Computed values for films that contain lithium: mean nearest-neighbour distance and surface energy

This table covers 9 films that contain lithium. For each, the mean nearest-neighbour distance and surface energy were computed with PET-MAD-S 1.6. UPET was used.

| crystal | crystal structure | film | mean nearest-neighbour distance (Å) | surface energy (J/m²) |
|---|---|---|---|---|
| LiAlO2(001) | P4_12_12 | 11.0 Å | 1.7638 | 1.828 |
| Li2HfF6(10-10) | P-31m | 12.9 Å | 1.9595 | 0.382 |
| LiCl(11-20) | wurtzite | 7.9 Å | 2.3025 | 0.240 |
| LiNbS3(11-20) | R3c | 6.3 Å | 2.3029 | 0.324 |
| Li2Se(111) | antifluorite | 6.9 Å | 2.5516 | 0.350 |
| LiAg(10-10) | NiAs type | 12.7 Å | 2.7158 | 0.749 |
| Li3Bi(0001) | P6_3/mmc | 16.9 Å | 2.7464 | 0.391 |
| LiMgSn(110) | half-Heusler | 4.5 Å | 2.7866 | 0.464 |
| Li2Mg(100) | Cmcm | 7.3 Å | 2.8427 | 0.589 |

In this table, no clear relation is seen between mean nearest-neighbour distance and surface energy. At the top of the range in surface energy stands LiAlO2(001), with 1.828 J/m². At the bottom stands LiCl(11-20), with 0.240 J/m².